# Worked example: distance to the site's neighbours, maximum atomic spin moment, gap between filled and empty levels and substitution energy of nitrogen-doped crystals

The following table collects the distance to the site's neighbours, maximum atomic spin moment, gap between filled and empty levels and substitution energy for 15 nitrogen-doped crystals. Every entry comes from a calculation with PBE in the unnamed plane-wave code.

```
crystal    crystal structure                     defect  mean distance to neighbours (Å)  max. spin moment of an atom (μB)  gap between filled and empty levels (eV)  substitution energy (eV)
La2O3                  P-3m1  N-doped, cell of 30 atoms                             2.43                             0.577                                       0.0                       5.7
MgZnO2                    Cm  N-doped, cell of 32 atoms                             2.04                             0.530                                       0.2                       5.6
ScAlO3                   R32  N-doped, cell of 40 atoms                             2.05                             0.548                                       0.8                       5.6
Sr2ZrHfO6               I4/m  N-doped, cell of 30 atoms                             2.15                             0.561                                       0.0                       5.6
SiO2                  P6_322  N-doped, cell of 36 atoms                             1.69                             0.475                                       0.0                       5.4
LaGd3O6                   Pm  N-doped, cell of 30 atoms                             2.86                             6.790                                       0.5                       5.3
MgZn2O3                 Pmm2  N-doped, cell of 48 atoms                             2.02                             0.506                                       0.2                       5.2
HfO2                  Pca2_1  N-doped, cell of 24 atoms                             2.16                             0.591                                       0.9                       5.2
Al2P3H3O9             P6_3/m  N-doped, cell of 34 atoms                             1.61                             0.473                                       0.9                       5.2
NaNbO3                   R3c  N-doped, cell of 30 atoms                             1.96                             0.514                                       0.0                       5.2
Mg4Zn3O7                C2/m  N-doped, cell of 42 atoms                             2.12                             0.314                                       0.1                       5.1
Mg4ZnO5                 R-3m  N-doped, cell of 40 atoms                             2.14                             0.445                                       0.0                       5.1
YTaO4                   P2_1  N-doped, cell of 24 atoms                             2.08                             0.521                                       0.8                       5.0
TaNbO5                P2_1/m  N-doped, cell of 28 atoms                             1.95                             0.518                                       1.0                       4.7
SnSO                   P2_13  N-doped, cell of 48 atoms                             2.17                             0.547                                       0.0                       4.1
```

There is a clear tendency here: where the maximum atomic spin moment is larger, the distance to the site's neighbours is usually larger too. A departure from this is found for N-doped TaNbO5 and N-doped Mg4Zn3O7. Although the maximum atomic spin moment of N-doped TaNbO5 is larger (0.518 μB versus 0.314 μB), its distance to the site's neighbours is smaller (1.95 Å versus 2.12 Å).